Below are 6 crystals that contain nitrogen with their mean nearest-neighbour distance, effective hole mass and density, all computed at the OFR2 level using VASP.

```json
[
  {"crystal": "MgWN2", "structure": "P6_3/mmc", "mean nearest-neighbour distance (Å)": 2.131, "hole mass (mₑ)": 0.4, "density (g/cm³)": 10.139},
  {"crystal": "Ga3BP2N2", "structure": "P-4m2", "mean nearest-neighbour distance (Å)": 1.993, "hole mass (mₑ)": 0.2, "density (g/cm³)": 4.800},
  {"crystal": "TiGeN2O", "structure": "Cc", "mean nearest-neighbour distance (Å)": 1.804, "hole mass (mₑ)": 1.9, "density (g/cm³)": 3.560},
  {"crystal": "B2PN", "structure": "Pmn2_1", "mean nearest-neighbour distance (Å)": 1.687, "hole mass (mₑ)": 0.4, "density (g/cm³)": 3.168},
  {"crystal": "YScC3N6", "structure": "Cm", "mean nearest-neighbour distance (Å)": 1.420, "hole mass (mₑ)": 1.3, "density (g/cm³)": 3.281},
  {"crystal": "Sc2C3N6", "structure": "C2/m", "mean nearest-neighbour distance (Å)": 1.406, "hole mass (mₑ)": 1.1, "density (g/cm³)": 2.931}
]
```

Crystals with a higher density tend to have a larger mean nearest-neighbour distance as well. Compare YScC3N6 and B2PN: YScC3N6 has the higher density, 3.281 g/cm³ against 3.168 g/cm³, yet its mean nearest-neighbour distance of 1.420 Å is smaller than the 1.687 Å found for B2PN.